## Effective hole mass and maximum zone-centre phonon frequency without LO shift of crystals of space group I4mm

Below are the effective hole mass and maximum zone-centre phonon frequency without LO shift of 9 crystals of space group I4mm. The values come from r2SCAN calculations done in the unnamed plane-wave code, not from measurement.

| crystal | hole mass (mₑ) | max. phonon at Γ, no LO shift (cm⁻¹) |
|---|---|---|
| YSc3InN5 | 0.386 | 660 |
| Ca4BiAsO | 0.305 | 362 |
| HfTiGe2O6 | 0.673 | 867 |
| KNa2AgO2 | 2.129 | 535 |
| HfTiSn2O6 | 0.518 | 831 |
| HfTiPb2O6 | 0.541 | 816 |
| Ca4BiPO | 0.333 | 378 |
| YScInN3 | 0.405 | 594 |
| Ca4BiSbO | 0.259 | 326 |

The effective hole mass and the maximum zone-centre phonon frequency without LO shift broadly follow each other in this table: where one is larger, the other is mostly higher. Against the tendency, the maximum zone-centre phonon frequency without LO shift of KNa2AgO2 is lower than that of HfTiSn2O6 (535 cm⁻¹ against 831 cm⁻¹), even though KNa2AgO2 has the larger effective hole mass (2.129 mₑ against 0.518 mₑ). For Ca4BiPO 0.333 mₑ, Ca4BiAsO 0.305 mₑ, Ca4BiSbO 0.259 mₑ, where one element moves down a group, the effective hole mass falls at every step.